Table of mean nearest-neighbour distance and Fermi velocity for crystals of two elements

We calculated the mean nearest-neighbour distance and Fermi velocity of 10 crystals of two elements with r2SCAN, using GPAW 26.7.0, and the results are given below.

<table>
<tr><th>crystal</th><th>structure</th><th>mean nearest-neighbour distance (Å)</th><th>mean Fermi velocity (×10⁵ m/s)</th></tr>
<tr><td>CaSi2</td><td>CdI2 type</td><td>2.61</td><td>6.5</td></tr>
<tr><td>Cs3Sr</td><td>Cu3Au type</td><td>5.17</td><td>3.4</td></tr>
<tr><td>Ag2Pb</td><td>antifluorite</td><td>2.88</td><td>10.6</td></tr>
<tr><td>LaTe</td><td>rock salt</td><td>3.24</td><td>6.7</td></tr>
<tr><td>Ga2Cu</td><td>antifluorite</td><td>2.49</td><td>13.0</td></tr>
<tr><td>ZrPt</td><td>CsCl type</td><td>2.89</td><td>5.6</td></tr>
<tr><td>TiPd</td><td>CsCl type</td><td>2.74</td><td>3.8</td></tr>
<tr><td>Si3Sn</td><td>R-3m</td><td>2.54</td><td>8.5</td></tr>
<tr><td>Li3La</td><td>Cu3Au type</td><td>3.41</td><td>1.3</td></tr>
<tr><td>AlMo</td><td>Cmmm</td><td>2.69</td><td>6.4</td></tr>
</table>

The mean nearest-neighbour distance ranged from 2.49 Å for Ga2Cu to 5.17 Å for Cs3Sr. On the whole, the Fermi velocity fell as the mean nearest-neighbour distance rose, though not in every case.

This did not hold for Ag2Pb and CaSi2. Ag2Pb had a larger mean nearest-neighbour distance (2.88 Å, against 2.61 Å for CaSi2), and yet its Fermi velocity was higher: 10.6 ×10⁵ m/s against 6.5 ×10⁵ m/s. Another pair that did not follow the tendency was LaTe and TiPd. LaTe had the larger mean nearest-neighbour distance (3.24 Å versus 2.74 Å), but its Fermi velocity was higher, at 6.7 ×10⁵ m/s against 3.8 ×10⁵ m/s. Ag2Pb (2.88 Å) and ZrPt (2.89 Å) were close in mean nearest-neighbour distance but far apart in Fermi velocity, at 10.6 ×10⁵ m/s and 5.6 ×10⁵ m/s.